### Table of mean nearest-neighbour distance and minimum direct gap for films with (100) faces

Mean nearest-neighbour distance and minimum direct gap were calculated for 11 films with (100) faces with PBE in the unnamed plane-wave code and are collected below.

```
crystal        crystal structure    film  mean nearest-neighbour distance (Å)  minimum direct gap (eV)
Zn2CdO3(100)              Cmc2_1  15.4 Å                                 2.00                     0.72
Si2GeC(100)               Pmn2_1   6.7 Å                                 1.99                     0.74
GaIn4As5(100)               Imm2   8.6 Å                                 2.59                     0.84
AuPS4(100)                   I-4   9.8 Å                                 2.12                     0.93
GaAlAs2(100)              Pmn2_1  12.2 Å                                 2.47                     1.03
Al3AsN2(100)                Imm2   4.9 Å                                 1.96                     1.29
In5AsN4(100)                Imm2   3.7 Å                                 2.14                     1.46
HfO2(100)               P4_2/nmc   9.0 Å                                 2.06                     3.25
ZrO2(100)               P4_2/nmc  16.3 Å                                 2.06                     3.45
LaClO(100)                P4/nmm  12.4 Å                                 2.58                     4.21
KAlF4(100)                 I-4m2  14.6 Å                                 1.88                     6.19
```

The largest mean nearest-neighbour distance belongs to GaIn4As5(100) (2.59 Å) and the smallest to KAlF4(100) (1.88 Å). Mean nearest-neighbour distance and minimum direct gap show no consistent trend here. The mean nearest-neighbour distance of GaIn4As5(100) (2.59 Å) is close to that of LaClO(100) (2.58 Å), but their minimum direct gap values are 0.84 eV and 4.21 eV.